**Crystals that contain nickel: mean nearest-neighbour distance and density**

Listed are 14 crystals that contain nickel together with their mean nearest-neighbour distance and density. The numbers come from calculations with LDA, run in CP2K 2026.2. The mean atomic mass is not a calculated result. It follows directly from the chemical formula.

```
crystal	mean nearest-neighbour distance (Å)	mean atomic mass (u)	density (g/cm³)
Co2Ni2Si3Ge (Pm)	2.24	49	7.0
Al2Ni (antifluorite)	2.41	38	4.4
Ti2Ni2SiGe (P2_1/m)	2.37	52	6.8
Ni3Cu3Sb2 (Pmm2)	2.56	76	9.8
Ni3Te4 (C2/m)	2.58	98	8.4
NiSb2O6 (P-31m)	2.02	44	6.6
InNi2Sb (P2_1)	2.50	88	9.3
NiGe (NiAs type)	2.38	66	8.3
NiSe (NiAs type)	2.44	69	8.0
AlNiF5 (Immm)	1.78	26	4.0
Al4Ni3Cu (Cmmm)	2.45	43	6.3
Ni2SiO4 (spinel)	1.76	30	5.6
ZrNiGe (half-Heusler)	2.50	74	7.7
Al4Ni3Ag (Cmmm)	2.49	49	6.6
```

Looking down the table, you will see that a higher density mostly comes with a higher mean atomic mass, although not in every case. A case that breaks the pattern is Ni3Te4. Its mean atomic mass of 98 u is higher than the 76 u of Ni3Cu3Sb2, and yet its density, at 8.4 g/cm³, is lower than the 9.8 g/cm³ of Ni3Cu3Sb2. For Ni3Te4 against Ni3Cu3Sb2, the heavier atoms are outweighed by the larger volume per atom: 19.458 Å³ for Ni3Te4 and 12.941 Å³ for Ni3Cu3Sb2. Since density is mean atomic mass divided by volume per atom, Ni3Te4 is the less dense crystal. LDA usually gives volumes slightly smaller than measured, and so densities slightly too high.